### Crystals of space group C2/m: mean nearest-neighbour distance and formation energy

For 12 crystals of space group C2/m, I give the mean nearest-neighbour distance and formation energy below. These are calculated values, obtained with PBEsol as implemented in CP2K 2026.2. Mean atomic masses come from the chemical formulas and are not part of the computed results.

| crystal | mean atomic mass (u) | mean nearest-neighbour distance (Å) | formation energy (eV/atom) |
|---|---|---|---|
| Sn5PbSe6 | 106.21 | 3.0083 | −0.48 |
| In2BiSbTe4 | 133.85 | 3.1576 | −0.21 |
| Pb5TeSe4 | 147.95 | 3.0974 | −0.51 |
| Co2NiPtSi8 | 49.69 | 2.3099 | −0.50 |
| Bi3Sb4I3 | 149.47 | 3.1436 | −0.06 |
| Sc2Si2O7 | 23.46 | 1.7194 | −3.22 |
| W6C5 | 105.74 | 2.1387 | 0.01 |
| Sn5PbS6 | 82.76 | 2.8988 | −0.53 |
| Li3Ag5O4 | 52.01 | 1.9175 | −0.70 |
| Hf6Al2CN | 115.09 | 2.3664 | −0.89 |
| ScInO3 | 41.55 | 2.0558 | −2.54 |
| Ta2As3 | 117.33 | 2.5838 | −0.36 |

Of all entries, In2BiSbTe4 shows the largest mean nearest-neighbour distance, 3.1576 Å. At the other end is Sc2Si2O7, with 1.7194 Å. As a rule, the mean nearest-neighbour distance is larger where the mean atomic mass is higher, with some exceptions. Hf6Al2CN and Sn5PbS6 do not fit the tendency. With 115.09 u against 82.76 u, Hf6Al2CN has the higher mean atomic mass, while its mean nearest-neighbour distance of 2.3664 Å is smaller than the 2.8988 Å of Sn5PbS6. Whether each crystal here can actually be made is beyond what these calculations show. Some exist only on paper.